This table covers 19 crystals of two elements and gives mean nearest-neighbour distance and formation energy for each. The values come from PBE calculations run in VASP.

| crystal | mean nearest-neighbour distance (Å) | formation energy (eV/atom) |
|---|---|---|
| YGa6 (Pm-3m) | 2.607 | 0.446 |
| InSi (rock salt) | 2.820 | 0.430 |
| Zn5Sn7 (I4mm) | 2.783 | 0.119 |
| Ge4Sn (I-4m2) | 2.562 | 0.037 |
| Al3Cu (P6_3/mmc) | 2.526 | 0.034 |
| Ni3N (P6_322) | 1.884 | 0.028 |
| Fe13Co3 (P4/mmm) | 2.460 | -0.033 |
| FeCo (CsCl type) | 2.462 | -0.062 |
| TiMo2 (Fmmm) | 2.699 | -0.069 |
| V4C (Pm-3m) | 2.149 | -0.139 |
| Al3Ni (I4/mmm) | 2.713 | -0.223 |
| KAu2 (P6_3/mmc) | 3.060 | -0.303 |
| ZnSe (NiAs type) | 2.695 | -0.388 |
| Ru5Si3 (P6_3/mcm) | 2.417 | -0.403 |
| CdTe (wurtzite) | 2.866 | -0.455 |
| TiPd3 (P6_3/mmc) | 2.773 | -0.644 |
| NbN (wurtzite) | 1.982 | -0.795 |
| TiB (Pnma) | 2.083 | -0.838 |
| GdN (rock salt) | 2.492 | -1.592 |

The mean nearest-neighbour distance does not follow the formation energy in any clear way. The largest mean nearest-neighbour distance belongs to KAu2 (3.060 Å), and the smallest mean nearest-neighbour distance to Ni3N (1.884 Å).